## Mean nearest-neighbour distance and bulk modulus across crystals that contain phosphorus

The mean nearest-neighbour distance and bulk modulus below are computed values. We got them with SevenNet-0 in SevenNet, for 15 crystals that contain phosphorus.

| crystal | mean nearest-neighbour distance (Å) | bulk modulus (GPa) |
|---|---|---|
| In3AsPN (Imm2) | 2.413 | 60.54 |
| In2AsP (P3m1) | 2.601 | 51.27 |
| AlInP2 (P-4m2) | 2.444 | 71.13 |
| AlGa2P3 (I-4m2) | 2.383 | 74.78 |
| Ga5Sb2AsP2 (Cm) | 2.458 | 53.90 |
| In4AsP3 (Cm) | 2.583 | 54.15 |
| Ga4AsP3 (Cm) | 2.389 | 71.32 |
| Ta2NbP3 (Amm2) | 2.543 | 176.37 |
| Al4BP5 (Cm) | 2.231 | 98.12 |
| Al3P2N (P3m1) | 2.128 | 104.89 |
| NbP (I4_1md) | 2.533 | 179.36 |
| TaNbMoP3 (R3) | 2.514 | 186.27 |
| Al6SbAs4P (Cm) | 2.451 | 67.65 |
| AlGaSbP (P3m1) | 2.452 | 60.65 |
| Al3GaIn6P10 (C2) | 2.481 | 65.26 |

Which crystal has the largest mean nearest-neighbour distance? That's In2AsP, at 2.601 Å. The smallest belongs to Al3P2N, at 2.128 Å. The mean nearest-neighbour distance doesn't tell you much about the bulk modulus here. They aren't related in any clear way.